The volume per atom and formation energy of crystals that contain oxygen

For this report I calculated the volume per atom and formation energy of 9 crystals that contain oxygen, using SevenNet-l3i5 in SevenNet 0.13.0, and the results are gathered in the table below. The mean atomic mass was not calculated but simply worked out from each formula.

```
crystal   structure  mean atomic mass (u)  volume per atom (Å³)  formation energy (eV/atom)
Zr2HfO6       P-3m1                  50.8                11.221                       −3.34
La2Si2O7     Cmc2_1                  40.5                11.662                       −3.02
Al2O3           R-3                  20.4                 9.203                       −2.95
Bi2SiO5      Cmc2_1                  65.8                14.467                       −1.84
GeO2       P4_32_12                  34.9                15.818                       −1.61
MgH2SeO5       C2/c                  20.6                11.275                       −1.31
SbAsO5         C2/c                  39.5                14.006                       −1.22
AlI3O9         P6_3                  42.4                14.807                       −0.86
ZnCu3O4        Pmm2                  40.0                11.151                       −0.65
```

Knowing the volume per atom of a crystal in this table does not say much about its formation energy. Looking at the formation energy, the two ends of the range are ZnCu3O4 at −0.65 eV/atom and Zr2HfO6 at −3.34 eV/atom. Zr2HfO6 (volume per atom 11.221 Å³) and MgH2SeO5 (volume per atom 11.275 Å³) are nearly identical in volume per atom but not in formation energy, which is −3.34 eV/atom and −1.31 eV/atom respectively.